This page gives calculated density of states near the Fermi level and formation energy for 11 crystals that contain niobium. The calculations were done in VASP 6.6.1 at the SCAN level.

```
crystal	structure	DOS within 0.2 eV of the Fermi level (states/eV per atom)	formation energy (eV/atom)
NbAl5Ni4	P4/mmm	0.4	-0.72
NbAg	Cmmm	0.7	0.25
NbAl5Co4	P4/mmm	0.5	-0.62
Nb3Al2Mo3	R32	0.9	-0.24
HfNbCN	P4/mmm	0.3	-1.29
TaNbN2	P-6m2	0.1	-1.33
HfTiNbN3	P3m1	0.4	-1.66
TiNbSi2	P-6m2	0.4	-0.39
NbVSi	P3m1	0.5	0.04
Ti2NbAl6	C222	1.0	-0.16
NbC	rock salt	0.4	-0.55
```

There is a rough trend that the density of states near the Fermi level is higher where the formation energy is higher. NbAg and Ti2NbAl6 do not follow this. The formation energy of NbAg is higher (0.25 eV/atom versus -0.16 eV/atom), but its density of states near the Fermi level of 0.7 states/eV per atom is lower than the 1.0 states/eV per atom of Ti2NbAl6.